### Computed band gaps of crystals with the zinc-blende structure that contain sulfur

Using Elk 10.4.9 with PBE, the band gaps were calculated for 6 crystals with the zinc-blende structure that contain sulfur, and the table below presents them side by side. The structures used here were not relaxed with the same method but had been relaxed beforehand with PBEsol. The mean atomic mass requires no calculation of the crystal at all, since it follows from the formula.

```
crystal,mean atomic mass (u),band gap (eV)
HgS,116,0.00
AuS,115,0.00
CdS,72,1.14
ZnS,49,2.23
BeS,21,3.09
MgS,28,3.49
```

Going down a group for one element while keeping the rest fixed, as in ZnS 2.23 eV, CdS 1.14 eV, HgS 0.00 eV, the band gap decreases steadily. The table suggests that the mean atomic mass runs against the band gap, so that a larger band gap generally goes along with a lower mean atomic mass. Compare MgS with BeS: MgS has the larger band gap, 3.49 eV against 3.09 eV, while its mean atomic mass of 28 u is higher than the 21 u of BeS.